## Computed minimum optical phonon frequency, elastic constant C11 and elastic constant C12 for crystals that contain nickel

For 8 crystals that contain nickel, the table gives the minimum optical phonon frequency, elastic constant C11 and elastic constant C12. These are calculated values, obtained with PET-OMat-S in UPET 0.3.1.

```
crystal,min. optical phonon at Γ (cm⁻¹),C11 (GPa),C12 (GPa)
La2NiCuSb4 (P-4m2),12.4,112.1,41
In4NiCu (I422),71.6,100.6,59
Mn2Fe2Ni3Pd (P4mm),73.6,248.2,64
AlNiCu (P3m1),109.1,200.2,99
Fe2Ni3O5 (R-3m),-84.7,258.1,126
Al3CoNiRh (P4mm),128.9,235.4,135
Co3Ni2Ru (P3m1),77.2,345.7,142
Fe2Co3Ni3 (P4mm),148.5,230.4,146
```

On the whole, a higher elastic constant C12 goes with a higher minimum optical phonon frequency, but not in every case. Compare Fe2Ni3O5 and In4NiCu. The elastic constant C12 is higher for Fe2Ni3O5 (126 GPa against 59 GPa), but the minimum optical phonon frequency of Fe2Ni3O5 is lower (−84.7 cm⁻¹ against 71.6 cm⁻¹), contrary to the trend.

The mean minimum optical phonon frequency is 118.2 cm⁻¹ for the 3 crystals that contain cobalt and 36.4 cm⁻¹ for all others. Of all the crystals listed, Fe2Co3Ni3 has the highest minimum optical phonon frequency (148.5 cm⁻¹) and Fe2Ni3O5 the lowest (−84.7 cm⁻¹). A word on reading the phonon table: frequencies are imaginary wherever a negative number is shown, and that tells us the structure is unstable in this form.